# Density of states near the Fermi level and work function across single layers

Let's look at 17 single layers. We use GPAW 26.7.0 with PBE+D3(BJ) to calculate their density of states near the Fermi level and work function, and the table sums them up.

\begin{tabular}{lrr}
\hline
crystal & DOS within 0.2 eV of the Fermi level (states/eV per atom) & work function (eV) \\
\hline
Mn2FeO6 & 0.54 & 7.183 \\
Mn3CrO8 & 0.32 & 7.099 \\
TaNbO4 & 0.51 & 6.861 \\
Bi3N4 & 0.62 & 6.248 \\
HfMoS4 & 0.51 & 6.159 \\
NbCrS4 & 0.40 & 5.942 \\
HfTaSn2S8 & 0.15 & 5.689 \\
TaSnS4 & 0.41 & 5.533 \\
Nb2SnS6 & 0.24 & 5.524 \\
V2CO2 & 0.76 & 5.341 \\
ZrSnTe4 & 0.33 & 5.145 \\
TiClO & 0.53 & 5.139 \\
ZrTe2 & 0.34 & 4.854 \\
TiTe2 & 0.49 & 4.778 \\
HfTe2 & 0.29 & 4.690 \\
TiTaTe2S2 & 0.60 & 4.657 \\
MnSnH3 & 0.26 & 4.380 \\
\hline
\end{tabular}

If we scan the density of states near the Fermi level column, V2CO2 comes out on top and HfTaSn2S8 ends up at the bottom. If we plot density of states near the Fermi level against work function for these crystals, we get no clear pattern.